For 14 crystals of space group Pmm2, the mean nearest-neighbour distance and formation energy were computed with vdW-DF-cx. The program used was SIESTA 5.4.2. The table summarises the results. Unlike the other columns, the mean atomic mass does not come from the calculations but from the formula of each crystal.

```
crystal     mean atomic mass (u)  mean nearest-neighbour distance (Å)  formation energy (eV/atom)
NbPtIrW5                   174.9                                 2.57                     -0.0645
Ta5NbPtIr                  173.1                                 2.63                     -0.4465
Cu3Ag3Sn2                   94.0                                 2.77                      0.0685
Re3SnSe4S4                  93.5                                 2.47                     -0.2600
NbWSeS3                     75.3                                 2.45                     -1.0676
Mo3SnSe4S4                  70.9                                 2.49                     -0.5871
ZrTiPb2O6                   64.9                                 2.06                     -2.6376
TiWN2                       64.9                                 2.15                     -1.4591
Ca3SbAs                     63.4                                 2.97                     -0.9571
MnSnBr2O2                   60.9                                 2.29                     -1.2991
ZnCd3O4                     58.3                                 2.14                     -1.1942
ZrMnBr2O2                   56.3                                 2.27                     -2.2123
V3Zn                        54.6                                 2.40                      0.0572
CaTiCl2O2                   31.8                                 2.19                     -2.7395
```

Broadly speaking, the formation energy increases with the mean nearest-neighbour distance in this set, so that a larger mean nearest-neighbour distance generally means a higher formation energy. The trend does not hold for Ca3SbAs and V3Zn. Although the mean nearest-neighbour distance of Ca3SbAs is larger (2.97 Å compared with 2.40 Å), its formation energy of -0.9571 eV/atom is lower than the 0.0572 eV/atom of V3Zn. The formation energy ranges from -2.7395 eV/atom for CaTiCl2O2 to 0.0685 eV/atom for Cu3Ag3Sn2. Averaged over the 3 crystals that contain titanium, the formation energy comes to -2.2787 eV/atom, compared with -0.7239 eV/atom for the others.